Calculated interlayer binding energy and band gap for 13 sheets that contain selenium follow. Method: r2SCAN+D3(BJ), program: GPAW.

```
crystal                                form  binding energy of the two layers (J/m²)  band gap (eV)
TiSe2      turned 180°, Se over a deeper Se                                    0.376          0.000
HfTeSe                 parallel, Se over Se                                    0.317          0.151
Bi2TeSe2               parallel, Se over Te                                    0.311          1.088
BiSbTe2Se           turned 180°, Te over Se                                    0.307          0.700
GeSeS               turned 180°, Se over Se                                    0.296          0.204
SnSeS                    parallel, S over S                                    0.275          1.141
GaInSeS          parallel, Se over a hollow                                    0.251          1.696
In2SeS            parallel, S over a hollow                                    0.250          1.625
GaInSe2       turned 180°, Se over a hollow                                    0.248          1.504
GaInTeSe            turned 180°, Te over In                                    0.243          1.468
Ga2TeSe          parallel, Se over a hollow                                    0.241          1.398
HfSeS                   parallel, Se over S                                    0.207          1.085
Al2SeS                  parallel, Se over S                                    0.157          2.117
```

A higher interlayer binding energy generally goes with a smaller band gap, though not in every case. GaInSeS and HfSeS break the pattern. Interlayer binding energy: 0.251 J/m² for GaInSeS, 0.207 J/m² for HfSeS. Band gap: 1.696 eV for GaInSeS, 1.085 eV for HfSeS, so the band gap of GaInSeS is larger. A further case runs against the trend. Ga2TeSe has an interlayer binding energy of 0.241 J/m² and a band gap of 1.398 eV, while In2SeS has 0.250 J/m² and 1.625 eV, so In2SeS has the higher interlayer binding energy of the two, yet its band gap is larger. The interlayer binding energy of HfTeSe and Bi2TeSe2 is almost equal, 0.317 J/m² and 0.311 J/m². Their band gap differs clearly: 0.151 eV against 1.088 eV. For the 4 crystals that contain indium, the mean band gap comes to 1.573 eV. The other crystals give 0.876 eV.